**Calculated Young's modulus and lattice parameter a for crystals with the rock-salt structure**

This table holds Young's modulus and lattice parameter a for 9 crystals with the rock-salt structure, each obtained from MACE-MPA-0 calculations run in MACE.

| crystal | Young's modulus (GPa) | a (Å) |
|---|---|---|
| ThS | 118.46 | 5.724 |
| InAs | 70.61 | 5.720 |
| CeS | 109.80 | 5.697 |
| AsSe | 59.67 | 5.602 |
| PbO | 87.44 | 5.273 |
| TiAs | 177.33 | 5.136 |
| TiP | 212.52 | 4.929 |
| TiN | 401.35 | 4.240 |
| SiC | 457.89 | 4.089 |

Where the lattice parameter a is larger, the Young's modulus is usually lower. The trend breaks for ThS and AsSe. Although the lattice parameter a of ThS is larger, at 5.724 Å against 5.602 Å, its Young's modulus of 118.46 GPa is higher than the 59.67 GPa of AsSe. Young's modulus down the group, one element varied: TiN 401.35 GPa, TiP 212.52 GPa, TiAs 177.33 GPa. Each step is a decrease.